## Beryllium-doped crystals: distance to the site's neighbours, substitution energy, change in volume per atom and maximum gap near the Fermi level

Calculations with r2SCAN in the unnamed plane-wave code gave the distance to the site's neighbours, substitution energy, change in volume per atom and maximum gap near the Fermi level of the 14 beryllium-doped crystals in this table.

\begin{tabular}{lrrrrrr}
\hline
crystal & crystal structure & defect & mean distance to neighbours (Å) & substitution energy (eV) & change in volume (\%) & max. gap near the Fermi level (eV) \\
\hline
GaBO3 & R-3c & Be-doped, cell of 40 atoms & 1.517 & 2.74 & 0.75 & 4.682 \\
SiO2 & P4\_2/mnm & Be-doped, cell of 48 atoms & 1.817 & 5.68 & 0.01 & 6.588 \\
GaN & wurtzite & Be-doped, cell of 36 atoms & 1.820 & 1.21 & -1.80 & 2.524 \\
MgO2 & Pa-3 & Be-doped, cell of 48 atoms & 1.904 & 1.69 & -2.12 & 4.655 \\
SiC & P6\_3mc & Be-doped, cell of 48 atoms & 1.916 & 3.83 & -0.21 & 1.853 \\
SnS & Pnma & Be-doped, cell of 32 atoms & 2.038 & -0.51 & -0.44 & 1.234 \\
ZnS & P6\_3mc & Be-doped, cell of 32 atoms & 2.171 & -0.25 & -1.76 & 2.880 \\
Mg2CdSeS2 & Cmc2\_1 & Be-doped, cell of 36 atoms & 2.209 & 1.35 & -2.34 & 2.912 \\
GaCuSe2 & I-42d & Be-doped, cell of 40 atoms & 2.260 & 0.03 & -1.54 & 0.761 \\
MgGeP2 & I-42d & Be-doped, cell of 40 atoms & 2.271 & 0.85 & -2.10 & 1.709 \\
MgSiP2 & I-42d & Be-doped, cell of 40 atoms & 2.288 & 0.97 & -1.94 & 1.643 \\
BSb & zinc blende & Be-doped, cell of 32 atoms & 2.340 & -0.19 & 1.13 & 0.770 \\
ZnTe & zinc blende & Be-doped, cell of 32 atoms & 2.488 & 0.29 & -1.40 & 1.911 \\
GeTe & R3m & Be-doped, cell of 32 atoms & 3.053 & -0.07 & 0.32 & 0.644 \\
\hline
\end{tabular}

As a tendency, the maximum gap near the Fermi level is smaller where the distance to the site's neighbours is larger. The tendency does not hold for Be-doped ZnTe against Be-doped SnS. With a distance to the site's neighbours of 2.488 Å against 2.038 Å, Be-doped ZnTe still has a maximum gap near the Fermi level of 1.911 eV, which is larger than the 1.234 eV of Be-doped SnS.

At 6.588 eV, the maximum gap near the Fermi level of Be-doped SiO2 is the largest. At 0.644 eV, that of Be-doped GeTe is the smallest. The distance to the site's neighbours of Be-doped SiO2, 1.817 Å, is close to that of Be-doped GaN, 1.820 Å. The maximum gap near the Fermi level is not: 6.588 eV for Be-doped SiO2, 2.524 eV for Be-doped GaN.

The defects are neutral, and their energies are for atoms exchanged with the pure elements.